### Maximum shift of a host atom and defect formation energy for nitrogen vacancies

Below you will find 14 nitrogen vacancies. Their maximum shift of a host atom and defect formation energy were computed with PBEsol in VASP 6.6.1.

| crystal | crystal structure | defect | max. shift of a host atom (Å) | defect formation energy (eV) |
|---|---|---|---|---|
| ZrN | NiAs type | N vacancy, +0.8% biaxial strain in the (0001) plane, cell of 35 atoms | 0.091 | -0.30 |
| CrN | I4/mmm | N vacancy, cell of 31 atoms | 0.032 | 0.11 |
| Al2InN3 | P3m1 | N vacancy (site 3 of 6), cell of 47 atoms | 0.386 | 1.44 |
| GaInN2 | P3m1 | N vacancy (next to 1 Ga and 3 In), +1% biaxial strain in the (0001) plane, cell of 35 atoms | 0.158 | 1.64 |
| Si3Sn3N8 | C2 | N vacancy (site 1 of 4), cell of 27 atoms | 0.355 | 1.97 |
| TaWN2 | Pmm2 | N vacancy (next to 4 Ta and 2 W), cell of 31 atoms | 0.022 | 2.51 |
| HfTaCN | R3m | N vacancy, cell of 27 atoms | 0.053 | 2.59 |
| Sc2AlIn3N6 | Pm | N vacancy (next to 1 Al, 3 In and 2 Sc), cell of 23 atoms | 0.145 | 2.59 |
| Al3InN4 | Cm | N vacancy (site 3 of 4), cell of 31 atoms | 0.262 | 2.92 |
| Sc5GaN6 | C2/m | N vacancy (site 2 of 2), cell of 35 atoms | 0.122 | 3.06 |
| Sc3InN4 | Cmmm | N vacancy (next to 1 In and 5 Sc), cell of 31 atoms | 0.225 | 3.16 |
| Si2Ge3SnN8 | Pm | N vacancy (site 1 of 8), cell of 27 atoms | 0.475 | 4.01 |
| Al2Ga2InN5 | R3m | N vacancy (site 3 of 5), cell of 29 atoms | 0.039 | 4.02 |
| Al2GaN3 | P-3m1 | N vacancy (next to 3 Al and 3 Ga), cell of 23 atoms | 0.086 | 4.17 |

The N vacancy in Al2GaN3 comes out on top in defect formation energy, at 4.17 eV, while the N vacancy in ZrN sits at the bottom with -0.30 eV. In this table there is no clear relation between defect formation energy and maximum shift of a host atom. The N vacancy in Si2Ge3SnN8 and the N vacancy in Al2Ga2InN5 almost match in defect formation energy, at 4.01 eV and 4.02 eV, but differ clearly in maximum shift of a host atom, at 0.475 Å and 0.039 Å. The defects are neutral, and their energies are for atoms exchanged with the pure elements.